**Computed maximum atomic spin moment and density of states near the Fermi level for a set of crystals that contain cobalt**

The table below gives the maximum atomic spin moment and density of states near the Fermi level for 11 crystals that contain cobalt. All values were obtained from PBE calculations carried out in VASP.

| crystal | max. spin moment of an atom (μB) | DOS within 0.2 eV of the Fermi level (states/eV per atom) |
|---|---|---|
| MnCoNi3Pd3 (Pmm2) | 3.721 | 1.10 |
| FeCoNi2 (I-4m2) | 2.679 | 1.06 |
| MnFeCoNi (P2/m) | 2.092 | 1.54 |
| Co8CN (Fm-3m) | 1.975 | 1.40 |
| Fe3CoB2 (Fmm2) | 1.957 | 0.74 |
| Co2NiCu (P-6m2) | 1.670 | 0.95 |
| ZnCo4Pb (P-6m2) | 1.652 | 1.61 |
| Co2NiIr (P4/mmm) | 1.545 | 1.53 |
| Al2CoB6 (R-3m) | 1.470 | 0.35 |
| CoRu (C2/m) | 0.995 | 1.29 |
| CoNi3N (R3m) | 0.413 | 1.10 |

The maximum atomic spin moment ranges from 0.413 μB for CoNi3N to 3.721 μB for MnCoNi3Pd3. Across the crystals listed, the density of states near the Fermi level gives no reliable indication of the maximum atomic spin moment.